**Young's modulus, bulk modulus, minimum optical phonon frequency and maximum zone-centre phonon frequency without LO shift across crystals that contain zirconium**

The table below lists 15 crystals that contain zirconium with their Young's modulus, bulk modulus, minimum optical phonon frequency and maximum zone-centre phonon frequency without LO shift, all of them calculated with PET-OMat-S+D3(BJ) in UPET 0.3.1.

| crystal | structure | Young's modulus (GPa) | bulk modulus (GPa) | min. optical phonon at Γ (cm⁻¹) | max. phonon at Γ, no LO shift (cm⁻¹) |
|---|---|---|---|---|---|
| Zr2I3Br3 | Pm | 23.0 | 15.1 | 46.7 | 239 |
| Zr2BrN2Cl | R3m | 58.7 | 50.8 | 94.8 | 611 |
| Zr3SnSe7S | P3m1 | 60.3 | 38.5 | 19.6 | 307 |
| ZrVSnS6 | P3m1 | 61.2 | 39.5 | 27.7 | 374 |
| ZrS3 | P2_1/m | 62.3 | 42.6 | 73.8 | 518 |
| ZrPt3S8 | P-3m1 | 62.8 | 46.0 | -110.2 | 347 |
| ZrHfSe3S | Cm | 65.7 | 38.0 | 63.9 | 294 |
| Zr4Se3S5 | P3m1 | 66.5 | 39.5 | 21.5 | 340 |
| ZrHfN2Cl2 | C2/m | 67.0 | 54.9 | 111.7 | 722 |
| ZrHf2Se2S4 | P3m1 | 68.7 | 41.1 | 23.0 | 336 |
| Zr2BrN2Cl | Pmm2 | 73.2 | 41.8 | 57.9 | 646 |
| ZrTi3N4Cl4 | Cmm2 | 84.3 | 47.6 | 91.2 | 801 |
| ZrPtSi | half-Heusler | 173.0 | 159.6 | 217.4 | 270 |
| Li2ZrSO6 | R3 | 251.7 | 153.8 | 164.5 | 850 |
| ZrGe5N8 | R-3m | 341.2 | 201.0 | 84.6 | 821 |

The minimum optical phonon frequency and the bulk modulus go the same way on the whole, in that the higher the one, the higher the other, as a rule rather than without fail. An exception is ZrHfSe3S: its minimum optical phonon frequency is higher than that of ZrPt3S8 (63.9 cm⁻¹ against -110.2 cm⁻¹), yet its bulk modulus is lower (38.0 GPa against 46.0 GPa). If you run down the column, ZrGe5N8 has the highest bulk modulus at 201.0 GPa, and Zr2I3Br3 has the lowest at 15.1 GPa. If you see a minus sign in front of a phonon frequency here, read it as an imaginary frequency. That means the structure, as it stands, is not stable.